Calculated values of net spin moments per atom follow for 8 crystals of four elements. Method: PBE. Program: VASP 6.6.1. Mean atomic mass comes from the chemical formula, not from the calculations.

| crystal | structure | mean atomic mass (u) | net moment per atom (μB) |
|---|---|---|---|
| MnIn2Ir5B2 | P4/mbm | 126.7 | 0.00 |
| ZrAl5Ni2Cu5 | Imm2 | 50.9 | 0.00 |
| Nb7Mn6B6C2 | P6/m | 50.9 | 0.00 |
| Ta7Fe6B2C6 | P6/m | 80.7 | 0.20 |
| Nb3Ga4Co8Ni | Pm-3m | 68.0 | 0.48 |
| Ca2TiMnO6 | P4/mmm | 27.9 | 0.30 |
| CoNiCuRh | C2 | 71.0 | 0.81 |
| HfNbV2O8 | P2 | 41.8 | 0.25 |

Mean net spin moment per atom: 0.07 μB for the 3 crystals that contain boron, 0.37 μB for the rest. In this table the net spin moment per atom and the mean atomic mass show no clear relation. Whether each of these crystals can actually be made is not shown by these calculations. Some are known only on paper.